### Calculated density of states near the Fermi level, degree of spin polarisation near the Fermi level, maximum atomic spin moment and Fermi velocity for crystals with the Heusler structure

This brief collects calculated values of density of states near the Fermi level, degree of spin polarisation near the Fermi level, maximum atomic spin moment and Fermi velocity for 15 crystals with the Heusler structure. All calculations were done with r2SCAN in the unnamed plane-wave code.

| crystal | DOS within 0.2 eV of the Fermi level (states/eV per atom) | degree of spin polarisation (%) | max. spin moment of an atom (μB) | mean Fermi velocity (×10⁵ m/s) |
|---|---|---|---|---|
| MnInPd2 | 0.41 | 17.1 | 4.304 | 8.6 |
| MnGaPt2 | 0.45 | 17.6 | 4.028 | 7.6 |
| MnNi2Sb | 0.49 | 14.7 | 3.862 | 4.9 |
| MnInNi2 | 0.71 | 51.9 | 3.855 | 4.4 |
| MnAlNi2 | 0.67 | 49.8 | 3.730 | 4.3 |
| MnGaNi2 | 0.70 | 50.5 | 3.654 | 4.2 |
| MnRu2Ge | 0.60 | 89.6 | 3.264 | 3.4 |
| TmInFe2 | 2.41 | 79.5 | 2.985 | 1.3 |
| MnAlCo2 | 0.57 | 30.0 | 2.918 | 1.8 |
| Co2ReSi | 0.39 | 47.0 | 1.681 | 4.9 |
| CrGaCo2 | 0.61 | 67.2 | 1.654 | 2.3 |
| TmInAu2 | 2.31 | 81.3 | 1.566 | 1.9 |
| TmInAg2 | 2.34 | 83.3 | 1.548 | 1.4 |
| TmLuIn2 | 2.41 | 76.6 | 1.477 | 1.6 |
| VCo2Si | 0.62 | 99.7 | 1.201 | 2.5 |

- The maximum atomic spin moment is largest for MnInPd2 and smallest for VCo2Si, with values of 4.304 μB and 1.201 μB.
- As a rule, the maximum atomic spin moment is larger where the Fermi velocity is higher, though the trend is not strict.
- For VCo2Si and TmInFe2, the relation is reversed. The Fermi velocity of VCo2Si is higher (2.5 ×10⁵ m/s against 1.3 ×10⁵ m/s), but its maximum atomic spin moment is smaller (1.201 μB against 2.985 μB).
- The same kind of exception appears for Co2ReSi and MnGaNi2. Of the two, Co2ReSi has the higher Fermi velocity, 4.9 ×10⁵ m/s against 4.2 ×10⁵ m/s, but its maximum atomic spin moment is smaller: 1.681 μB against 3.654 μB for MnGaNi2.
- The 8 crystals that contain manganese have a mean maximum atomic spin moment of 3.702 μB, while the others have a mean of 1.730 μB.
- Replacing one element by the next in its group moves the maximum atomic spin moment up at some steps and down at others (MnAlNi2 3.730 μB, MnGaNi2 3.654 μB, MnInNi2 3.855 μB).